**Results for copper interstitials: gap between filled and empty levels and maximum atomic spin moment**

We calculated the gap between filled and empty levels and maximum atomic spin moment of 11 copper interstitials with PBE, using GPAW, and collect the values below.

| crystal | crystal structure | defect | gap between filled and empty levels (eV) | max. spin moment of an atom (μB) |
|---|---|---|---|---|
| LaCuO2 | R-3m | Cu interstitial, −1.5% biaxial strain in the (0001) plane, cell of 29 atoms | 0.083 | 0.122 |
| ZrHf3O8 | I-42m | Cu interstitial, cell of 25 atoms | 0.345 | 0.162 |
| BaBrCl | P4/nmm | Cu interstitial, cell of 25 atoms | 0.000 | 0.178 |
| Na3LiI4 | P-43m | Cu interstitial, cell of 33 atoms | 0.170 | 0.179 |
| RbI | rock salt | Cu interstitial, cell of 33 atoms | 0.271 | 0.193 |
| BaCl2 | fluorite | Cu interstitial, cell of 25 atoms | 0.533 | 0.216 |
| SiO2 | I-42d | Cu interstitial, +1% biaxial strain in the (001) plane, cell of 25 atoms | 0.000 | 0.237 |
| Zr2HfTiO8 | I-4 | Cu interstitial, cell of 25 atoms | 0.018 | 0.383 |
| Si2Ge3SnN8 | Pm | Cu interstitial, cell of 29 atoms | 0.160 | 0.433 |
| KIO4 | I4_1/a | Cu interstitial, cell of 25 atoms | 0.420 | 0.454 |
| BaCoF4 | Cmc2_1 | Cu interstitial, cell of 25 atoms | 0.103 | 2.553 |

Sorting the crystals by maximum atomic spin moment gives no recognizable pattern in the gap between filled and empty levels. The 3 crystals that contain barium have a mean maximum atomic spin moment of 0.982 μB, the others one of 0.270 μB. The Cu interstitial in BaCoF4 reaches the largest maximum atomic spin moment in the table (2.553 μB), while the Cu interstitial in LaCuO2 has the smallest (0.122 μB).